I calculated the bulk modulus, maximum zone-centre phonon frequency without LO shift and lattice parameter a of 18 crystals of the CsCl type with r2SCAN in VASP 6.6.1. The results are in the table.

| crystal | bulk modulus (GPa) | max. phonon at Γ, no LO shift (cm⁻¹) | a (Å) |
|---|---|---|---|
| KI | 15 | 77.59 | 4.293 |
| LaMg | 35 | 199.50 | 3.978 |
| LaAg | 55 | 94.65 | 3.814 |
| ScAg | 89 | 164.44 | 3.420 |
| CdAg | 89 | 132.08 | 3.347 |
| MgAu | 93 | 201.38 | 3.267 |
| MgPd | 104 | 243.36 | 3.155 |
| ScNi | 117 | 202.38 | 3.152 |
| YIr | 140 | 148.97 | 3.418 |
| NiGe | 151 | 139.56 | 2.936 |
| AlPd | 173 | 239.24 | 3.052 |
| NbCu | 180 | 159.30 | 3.109 |
| TiMo | 181 | 244.53 | 3.157 |
| FeCo | 199 | 275.83 | 2.838 |
| AlRh | 216 | 292.84 | 2.980 |
| CoSi | 219 | 294.48 | 2.763 |
| AlRu | 224 | 326.15 | 2.984 |
| MnSi | 257 | 372.29 | 2.767 |

The maximum zone-centre phonon frequency without LO shift ranges from 77.59 cm⁻¹ for KI to 372.29 cm⁻¹ for MnSi. As a tendency, a higher maximum zone-centre phonon frequency without LO shift goes with a higher bulk modulus. Not every pair follows the tendency. MgPd has a higher maximum zone-centre phonon frequency without LO shift than NbCu (243.36 cm⁻¹ against 159.30 cm⁻¹), yet its bulk modulus of 104 GPa is lower than the 180 GPa of NbCu. The mean maximum zone-centre phonon frequency without LO shift is 130.39 cm⁻¹ for the 3 crystals that contain silver and 227.83 cm⁻¹ for the remainder.